# A comparison of distance to the site's neighbours and change in volume per atom for phosphorus-doped crystals

Using SevenNet-0 in SevenNet, the distance to the site's neighbours and change in volume per atom were calculated for 17 phosphorus-doped crystals, and these values make up the table below.

```
crystal     crystal structure                                                              defect  mean distance to neighbours (Å)  change in volume (%)
Si9Ge                    Imm2                                           P-doped, cell of 30 atoms                             2.37                 -0.45
Si3Ge                    P3m1                                           P-doped, cell of 64 atoms                             2.38                 -0.20
GeSn                 wurtzite                                           P-doped, cell of 48 atoms                             2.64                 -0.29
MgZnCdO3                 P3m1                                           P-doped, cell of 24 atoms                             2.40                  4.24
GaAlN2                    R3m                                           P-doped, cell of 28 atoms                             2.27                  5.33
CsLaS2                   R-3m                                           P-doped, cell of 28 atoms                             2.94                  0.70
SiO2                       C2                                           P-doped, cell of 24 atoms                             2.20                  1.75
Hf4CN3                   R-3m                                           P-doped, cell of 32 atoms                             2.45                  2.95
Rb2Te            antifluorite                                           P-doped, cell of 24 atoms                             3.60                 -1.78
IrRuO4                   Cmmm  P-doped, −1.5% biaxial strain in the (100) plane, cell of 24 atoms                             2.18                  2.81
Mg2ZnCdTe4                 Cm                                           P-doped, cell of 32 atoms                             2.49                 -1.78
Li2BiAsO6                  R3                                           P-doped, cell of 40 atoms                             1.76                 -1.74
AlN                  wurtzite                                           P-doped, cell of 36 atoms                             2.25                  4.07
Si3SnC4                 P-43m                                           P-doped, cell of 32 atoms                             1.87                 -0.57
MnS                      R-3m                                           P-doped, cell of 28 atoms                             2.46                 -1.16
AlAgO2               P6_3/mmc                                           P-doped, cell of 32 atoms                             2.44                  3.87
TaNbC2                   Pmm2                                           P-doped, cell of 32 atoms                             2.46                  2.90
```

The distance to the site's neighbours ranges from 1.76 Å for P-doped Li2BiAsO6, which has the smallest distance to the site's neighbours, up to 3.60 Å for P-doped Rb2Te, which has the largest distance to the site's neighbours. For these crystals, the distance to the site's neighbours and the change in volume per atom vary without any clear connection to each other. In terms of distance to the site's neighbours, P-doped Si3Ge and P-doped MgZnCdO3 are almost the same (2.38 Å against 2.40 Å), whereas their change in volume per atom is clearly different (-0.20 % against 4.24 %).